**Effective electron mass and band gap across a set of crystals of space group F-43m that contain oxygen**

We start from 12 crystals of space group F-43m that contain oxygen. For each of them the table gives the effective electron mass and band gap, calculated at the r2SCAN level with VASP 6.6.1. Each crystal structure was first relaxed with PBEsol, and the calculations started from these geometries.

| crystal | electron mass (mₑ) | band gap (eV) |
|---|---|---|
| HfGeO4 | 0.716 | 5.12 |
| Mg4SiSnO8 | 0.358 | 3.89 |
| SnSiO4 | 0.501 | 3.70 |
| BaSrZrTiO6 | 0.631 | 2.85 |
| CaScPbBiO6 | 0.492 | 2.71 |
| HgSO4 | 0.456 | 2.31 |
| KSrHfBiO6 | 0.368 | 2.05 |
| Li5SbO | 0.202 | 1.37 |
| Li5PO | 0.235 | 1.28 |
| BaNaTiBiO6 | 0.337 | 1.03 |
| Li5AsO | 0.166 | 0.98 |
| Li5BiO | 0.088 | 0.66 |

No crystal in the table exceeds HfGeO4 in effective electron mass (0.716 mₑ), and none falls below Li5BiO (0.088 mₑ). In most cases, the crystal with the larger band gap also has the larger effective electron mass. Mg4SiSnO8 and CaScPbBiO6 go against this. The band gap is larger for Mg4SiSnO8 (3.89 eV) than for CaScPbBiO6 (2.71 eV), whereas the effective electron mass of Mg4SiSnO8, 0.358 mₑ, is smaller than that of CaScPbBiO6, 0.492 mₑ. The series Li5PO 0.235 mₑ, Li5AsO 0.166 mₑ, Li5SbO 0.202 mₑ, Li5BiO 0.088 mₑ changes only one element, down the same group, yet the effective electron mass shows no steady trend. If we take only the 4 crystals that contain lithium, we find a mean effective electron mass of 0.173 mₑ, compared with 0.482 mₑ for all others.